**Work function and density of states near the Fermi level across films that contain cobalt**

Here we collect 12 films that contain cobalt. For each, the work function and density of states near the Fermi level were calculated with PBEsol, using Quantum ESPRESSO.

| crystal | crystal structure | film | work function (eV) | DOS within 0.2 eV of the Fermi level (states/eV per atom) |
|---|---|---|---|---|
| AlFeCoNi(110) | – | 8 Å, Fe at the surface | 5.0 | 0.6 |
| CoNi2Si6(001) | Immm | 11.3 Å | 4.9 | 0.2 |
| CoNiSbAs(11-20) | P3m1 | 7.4 Å | 4.8 | 0.8 |
| FeCoP(001) | Pnma | 12.9 Å | 4.6 | 0.7 |
| Co2Ni2Cu(001) | – | 12 Å, Co at the surface | 4.5 | 1.1 |
| Ti2Co2NiSi4(11-20) | P3m1 | 5.6 Å | 4.5 | 0.7 |
| SrCo2P2(101) | I4/mmm | 10.6 Å | 4.4 | 0.6 |
| InCo2Sb(100) | C2/m | 18.1 Å | 4.4 | 0.9 |
| TiCo(110) | – | 12 Å, Ti at the surface | 4.2 | 1.0 |
| MnCoSi(100) | Pnma | 5.6 Å | 4.1 | 0.6 |
| LaCo2B2(100) | I4/mmm | 3.6 Å | 3.6 | 0.5 |
| VCo2Si3(111) | – | 12 Å, V at the surface | 3.4 | 0.4 |

If we compare the work function with the density of states near the Fermi level, no consistent pattern appears for these crystals. If we separate out the 4 crystals that contain silicon, their density of states near the Fermi level averages 0.5 states/eV per atom. For the rest, the average is 0.8 states/eV per atom. For the density of states near the Fermi level, the two extremes are Co2Ni2Cu(001), at 1.1 states/eV per atom, and CoNi2Si6(001), at 0.2 states/eV per atom.